Calculated values of mean nearest-neighbour distance and surface energy for 15 films that contain lanthanum follow. Method: MACE-MPA-0. Program: MACE 0.3.16.

\begin{tabular}{lrrrr}
\hline
crystal & crystal structure & film & mean nearest-neighbour distance (Å) & surface energy (J/m²) \\
\hline
LaNO4(110) & I4\_1/amd & 5.0 Å & 1.569 & 0.513 \\
LaNiC2(010) & Amm2 & 6.9 Å & 1.834 & 1.486 \\
LaCuO2(11-20) & R-3m & 7.7 Å & 1.935 & 0.762 \\
LaTaO4(100) & I-4m2 & 10.0 Å & 2.021 & 0.661 \\
Ba2LaSbO6(010) & C2/m & 12.1 Å & 2.184 & 1.205 \\
NaLaO2(11-20) & R-3m & 7.3 Å & 2.276 & 0.966 \\
LaClO(100) & P4/nmm & 4.1 Å & 2.502 & 0.422 \\
La4S5O(010) & Cm & 6.4 Å & 2.608 & 0.682 \\
LaAl2Ge2(11-20) & P-3m1 & 6.5 Å & 2.657 & 0.822 \\
LaYS3(11-20) & P3m1 & 6.7 Å & 2.663 & 0.683 \\
La2Al2GaAs(010) & Imm2 & 8.7 Å & 2.729 & 0.839 \\
LaSe(001) & rock salt & 12.2 Å & 2.984 & 0.459 \\
LaScTe(100) & P4/nmm & 4.4 Å & 3.060 & 0.796 \\
LaCeMg2(110) & Heusler & 5.4 Å & 3.201 & 0.690 \\
LaMg(110) & CsCl type & 14.0 Å & 3.412 & 0.683 \\
\hline
\end{tabular}

LaNiC2(010) has the highest surface energy in the table (1.486 J/m²), LaClO(100) the lowest surface energy (0.422 J/m²). Knowing the surface energy says little here about the mean nearest-neighbour distance. The surface energy of La4S5O(010) (0.682 J/m²) nearly matches that of LaMg(110) (0.683 J/m²), while the mean nearest-neighbour distance differs clearly, 2.608 Å against 3.412 Å.